Calculated quantities: band gaps. Set: 8 crystals of space group R3m that contain oxygen. Method: PBE. Program: FLEUR. Atomic positions and cell parameters were taken from a preceding PBEsol relaxation. Unlike the other quantities, the mean atomic mass requires no calculation of the crystal. It is fixed by the formula.

```
crystal    mean atomic mass (u)  band gap (eV)
AlGaO3                    28.94           3.06
MgSc2O4                   25.46           2.97
ZrHfSn2O6                 60.31           2.73
ZrTiPb2O6                 64.95           2.59
MgTiO3                    24.03           2.32
PbTiO3                    60.61           2.15
SrTiO3                    36.70           1.98
AlInCdO4                  45.46           1.09
```

In this set of crystals, band gap shows no clear dependence on mean atomic mass. The largest band gap in the table belongs to AlGaO3 (3.06 eV), the smallest to AlInCdO4 (1.09 eV). Band gaps calculated with PBE are usually smaller than measured ones.